**Table of density of states near the Fermi level and Fermi velocity: crystals that contain silver**

Using FLEUR and PW91, the density of states near the Fermi level and Fermi velocity were calculated for 6 crystals that contain silver. The results are tabulated below. Structural relaxation was carried out beforehand with PBEsol, and the resulting structures were used without further change. The mean atomic mass column follows from the formula of each crystal and is included for reference.

| crystal | DOS within 0.2 eV of the Fermi level (states/eV per atom) | mean Fermi velocity (×10⁵ m/s) | mean atomic mass (u) |
|---|---|---|---|
| MnGaAgPt (F-43m) | 0.453 | 6.45 | 106.90 |
| Ag3Pt (Cmmm) | 0.322 | 10.01 | 129.67 |
| CuAgSn (I4mm) | 0.281 | 10.54 | 96.71 |
| AlCu2Ag (F-43m) | 0.264 | 12.43 | 65.49 |
| GaCuAg (I4mm) | 0.240 | 11.30 | 80.38 |
| AlCuAg (I4mm) | 0.224 | 11.09 | 66.13 |

The Fermi velocity is highest for AlCu2Ag and lowest for MnGaAgPt, with values of 12.43 ×10⁵ m/s and 6.45 ×10⁵ m/s respectively. Crystals with a higher Fermi velocity tend to have a lower mean atomic mass, although the trend is not without exceptions. Ag3Pt and MnGaAgPt run counter to this tendency. Ag3Pt has the higher Fermi velocity of the two, 10.01 ×10⁵ m/s against 6.45 ×10⁵ m/s, but a higher mean atomic mass, 129.67 u against 106.90 u.